# A table of density of states near the Fermi level, work function and surface energy for films that contain ruthenium

The table below lists the density of states near the Fermi level, work function and surface energy of 6 films that contain ruthenium, calculated with LDA in SIESTA 5.4.2.

```
crystal,crystal structure,film,DOS within 0.2 eV of the Fermi level (states/eV per atom),work function (eV),surface energy (J/m²)
RhRu2(0001),CdI2 type,13.2 Å,1.3,5.371,3.549
Ir5Ru(010),C2/m,16.2 Å,1.0,4.612,4.073
IrRuO4(100),P-42_1m,6.7 Å,0.8,5.820,2.561
TiRu(110),CsCl type,6.4 Å,0.7,4.542,3.112
Al4CuRu(100),I422,12.0 Å,0.5,4.128,2.023
Li2RuSb2(010),Cmcm,7.0 Å,0.4,3.959,0.249
```

As a rule, the larger the work function, the higher the density of states near the Fermi level, though not without exceptions. RhRu2(0001) and IrRuO4(100) break the rule: IrRuO4(100) has a larger work function (5.820 eV against 5.371 eV) and still a lower density of states near the Fermi level (0.8 states/eV per atom against 1.3 states/eV per atom).